Comparison of Fermi velocity and lattice parameter a across crystals with the hcp structure

For 7 crystals with the hcp structure, we calculated the Fermi velocity and lattice parameter a with HSE06 in the unnamed plane-wave code, and the results are collected below.

```
crystal  mean Fermi velocity (×10⁵ m/s)  a (Å)
In                               15.250  3.374
Ti                                4.212  2.925
Nb                                5.641  2.852
Ir                                6.764  2.710
Ru                                8.124  2.686
Rh                                4.977  2.676
Cu                               13.007  2.555
```

Of all the entries, In comes out with the largest lattice parameter a (3.374 Å) and Cu with the smallest lattice parameter a (2.555 Å). We see no consistent pattern between the Fermi velocity and the lattice parameter a among these entries.